### Crystals that contain potassium: calculated band gap, effective hole mass and effective electron mass

Calculations were carried out with VASP at the LAK level for 12 crystals that contain potassium. The band gap, effective hole mass and effective electron mass obtained are listed below. Prior to these calculations, the structures were relaxed with r2SCAN.

```json
[
  {"crystal": "CsK3P2O6F2 (Pmn2_1)", "band gap (eV)": 4.89, "hole mass (mₑ)": 4.0, "electron mass (mₑ)": 0.50},
  {"crystal": "K3MoI6 (Fm-3m)", "band gap (eV)": 2.27, "hole mass (mₑ)": 2.2, "electron mass (mₑ)": 0.58},
  {"crystal": "KLaZr2O6 (I-42m)", "band gap (eV)": 4.36, "hole mass (mₑ)": 1.4, "electron mass (mₑ)": 3.76},
  {"crystal": "K4AgAuBi2 (C2/m)", "band gap (eV)": 1.13, "hole mass (mₑ)": 1.3, "electron mass (mₑ)": 0.22},
  {"crystal": "K3I2Cl (P-3m1)", "band gap (eV)": 4.26, "hole mass (mₑ)": 1.2, "electron mass (mₑ)": 0.39},
  {"crystal": "K2Na2H4SeS3 (Cm)", "band gap (eV)": 3.61, "hole mass (mₑ)": 1.0, "electron mass (mₑ)": 0.38},
  {"crystal": "K2ScAuCl6 (Fm-3m)", "band gap (eV)": 2.46, "hole mass (mₑ)": 0.9, "electron mass (mₑ)": 0.52},
  {"crystal": "KHf2BiS6 (P4/mmm)", "band gap (eV)": 0.66, "hole mass (mₑ)": 0.7, "electron mass (mₑ)": 0.37},
  {"crystal": "KYS2 (R-3m)", "band gap (eV)": 2.97, "hole mass (mₑ)": 0.6, "electron mass (mₑ)": 0.58},
  {"crystal": "KTl2Bi3S6 (C2/m)", "band gap (eV)": 1.47, "hole mass (mₑ)": 0.6, "electron mass (mₑ)": 0.26},
  {"crystal": "K2AgSbBr6 (Fm-3m)", "band gap (eV)": 1.26, "hole mass (mₑ)": 0.3, "electron mass (mₑ)": 0.29},
  {"crystal": "K2AuSbCl6 (Fm-3m)", "band gap (eV)": 0.57, "hole mass (mₑ)": 0.3, "electron mass (mₑ)": 0.28}
]
```

Crystals with a larger effective electron mass tend to have a larger band gap as well. K3MoI6 goes against this: its effective electron mass is larger than that of K3I2Cl (0.58 mₑ against 0.39 mₑ), yet its band gap is smaller (2.27 eV against 4.26 eV). An exception is likewise recorded for KHf2BiS6 relative to KTl2Bi3S6. The larger effective electron mass belongs to KHf2BiS6, at 0.37 mₑ against 0.26 mₑ, yet a band gap of 0.66 eV is obtained for KHf2BiS6, which is smaller than the 1.47 eV of KTl2Bi3S6.